**Crystals that contain scandium: mean nearest-neighbour distance and density**

Below are 14 crystals that contain scandium. The columns give their mean nearest-neighbour distance and density. These values come from rigid-ion Morse calculations in LAMMPS 22 Jul 2025. The mean atomic mass does not come from the calculations. The formula fixes it.

| crystal | mean atomic mass (u) | mean nearest-neighbour distance (Å) | density (g/cm³) |
|---|---|---|---|
| Sc2O3 (Pna2_1) | 27.6 | 2.0407 | 3.648 |
| Li2ScAlO4 (P-3m1) | 18.7 | 1.9139 | 2.713 |
| SrSc2TiO6 (R32) | 32.1 | 1.9838 | 4.178 |
| Sc2Sn2O7 (C2/m) | 39.9 | 1.9534 | 4.626 |
| Sc2O3 (P-3m1) | 27.6 | 2.1174 | 3.898 |
| ScAl3O6 (Cm) | 22.2 | 1.7941 | 3.752 |
| ScZn4AlO7 (P6_3/mmc) | 34.3 | 1.9421 | 5.124 |
| LiScO2 (P-6m2) | 21.0 | 2.0681 | 3.028 |
| Sc2O3 (Ia-3) | 27.6 | 2.0913 | 3.805 |
| Sc2ZnO4 (R3m) | 31.3 | 2.0218 | 4.197 |
| GdScO3 (Pnma) | 50.0 | 2.1442 | 6.543 |
| ScAl3O6 (P-3m1) | 22.2 | 1.8893 | 3.864 |
| CaSc2ZrO6 (P2_1/c) | 31.7 | 2.1029 | 4.124 |
| ScAlO3 (R-3c) | 24.0 | 1.9363 | 4.047 |

The highest density belongs to GdScO3, with 6.543 g/cm³. The lowest belongs to Li2ScAlO4, with 2.713 g/cm³. The density mostly grows with the mean atomic mass. A few crystals may break this pattern. Sc2O3 (Pna2_1) and ScAl3O6 (P-3m1) go against this tendency. Sc2O3 (Pna2_1) has the higher mean atomic mass, 27.6 u against 22.2 u. Yet its density is lower, 3.648 g/cm³ against 3.864 g/cm³. The heavier atoms of Sc2O3 (Pna2_1) would raise its density. The larger volume per atom lowers it more. That volume is 12.553 Å³, compared with 9.536 Å³ for ScAl3O6 (P-3m1). Since density is mean atomic mass over volume per atom, Sc2O3 (Pna2_1) ends up less dense than ScAl3O6 (P-3m1). Sc2O3 (Ia-3) and ScAlO3 likewise go against the tendency. The mean atomic mass of Sc2O3 (Ia-3) (27.6 u) is higher than that of ScAlO3 (24.0 u). Even so, the density of Sc2O3 (Ia-3) (3.805 g/cm³) is lower than that of ScAlO3 (4.047 g/cm³). Compare Sc2O3 (Ia-3) with ScAlO3. Each atom of Sc2O3 (Ia-3) occupies 12.037 Å³. Each atom of ScAlO3 occupies 9.841 Å³. This difference more than makes up for the heavier atoms of Sc2O3 (Ia-3). It is the reason Sc2O3 (Ia-3) is less dense.